## Density and volume per atom for crystals of space group P6_3/mmc

The density and volume per atom below were calculated for 12 crystals of space group P6_3/mmc with HSE06, using VASP. Mean atomic mass comes from the formula, not from the calculations.

| crystal | density (g/cm³) | mean atomic mass (u) | volume per atom (Å³) |
|---|---|---|---|
| LiH | 0.7 | 4.0 | 9.18 |
| NaH | 1.2 | 12.0 | 16.34 |
| BN | 2.2 | 12.4 | 9.58 |
| BeS | 1.8 | 20.5 | 19.05 |
| Si | 2.3 | 28.1 | 20.13 |
| SrO | 4.2 | 51.8 | 20.31 |
| MoS2 | 4.4 | 53.4 | 20.13 |
| GaSe | 5.0 | 74.3 | 24.58 |
| WS2 | 7.6 | 82.7 | 18.12 |
| SrTe | 3.9 | 107.6 | 46.35 |
| CsI | 2.9 | 129.9 | 73.63 |
| BaTe | 4.1 | 132.5 | 54.08 |

As density rises, mean atomic mass mostly rises too. Against this tendency, the density of MoS2 exceeds that of CsI (4.4 g/cm³ against 2.9 g/cm³), while its mean atomic mass is lower: 53.4 u against 129.9 u. More room per atom makes CsI the less dense crystal: 73.63 Å³, against 20.13 Å³ for MoS2. That more than offsets its heavier atoms. The 3 crystals that contain sulfur have a mean density of 4.6 g/cm³. The others average 2.9 g/cm³.